Density of states near the Fermi level, degree of spin polarisation near the Fermi level and net spin moment per atom in crystals that contain lanthanum

Calculations with LDA, performed in CP2K 2026.2, provide the density of states near the Fermi level, degree of spin polarisation near the Fermi level and net spin moment per atom of 6 crystals that contain lanthanum, which are shown in the table. Structural relaxation was done separately, with r2SCAN, before the properties were calculated.

```
crystal    structure  DOS within 0.2 eV of the Fermi level (states/eV per atom)  degree of spin polarisation (%)  net moment per atom (μB)
LaCo5         P6/mmm                                                        1.7                               82                       1.2
La2NiSnO6     P4/mmm                                                        0.1                                1                       0.1
LaSc2TiO6         R3                                                        0.5                               99                       0.1
LaNi5         P6/mmm                                                        1.1                               31                       0.2
LaFeO3          R-3c                                                        0.5                               50                       0.8
LaFe2BiO6         R3                                                        0.6                               49                       0.8
```

The net spin moment per atom and the density of states near the Fermi level tend to rise together: most crystals with a larger net spin moment per atom also have a higher density of states near the Fermi level. A case that does not fit is that of LaFeO3 and LaNi5. The net spin moment per atom is 0.8 μB for LaFeO3 and 0.2 μB for LaNi5, and the density of states near the Fermi level is 0.5 states/eV per atom and 1.1 states/eV per atom, so the crystal with the larger net spin moment per atom here has the lower density of states near the Fermi level.